This table covers 8 films that contain carbon. Its columns give the ionisation energy, minimum direct gap and electron affinity. The numbers come from SCAN calculations run in VASP. The crystal structures were relaxed before these calculations. This was done with another method, r2SCAN.

```
crystal         crystal structure              film  ionisation energy (eV)  minimum direct gap (eV)  electron affinity (eV)
CO2(100)                 P4_12_12             8.1 Å                     8.8                    5.379                    3.40
CaCd2C3N6(010)               C2/m            16.0 Å                     5.4                    2.895                    2.62
SiC(110)              zinc blende   6.2 Å, H-capped                     5.3                    2.853                    2.49
MgC2(001)                  I4/mmm            16.9 Å                     7.0                    2.637                    4.66
GeSiC2(100)                 P-4m2  11.0 Å, H-capped                     4.8                    2.299                    2.65
CaC2(001)                  I4/mmm            15.8 Å                     6.4                    1.896                    4.49
Mg2C(110)            antifluorite             7.7 Å                     4.0                    0.459                    3.56
Na2PtC2(11-20)              P-3m1             9.1 Å                     3.5                    0.266                    3.28
```

Which crystal has the largest minimum direct gap? The answer is CO2(100), with 5.379 eV. The smallest minimum direct gap is found for Na2PtC2(11-20), with 0.266 eV. Now compare the minimum direct gap with the ionisation energy. Crystals with a larger minimum direct gap mostly have a higher ionisation energy as well. This is a tendency, not a strict rule. Be careful with this trend. For CaCd2C3N6(010), the minimum direct gap is 2.895 eV and the ionisation energy is 5.4 eV. For MgC2(001), the minimum direct gap is 2.637 eV and the ionisation energy is 7.0 eV. Here the larger minimum direct gap comes with an ionisation energy that is lower.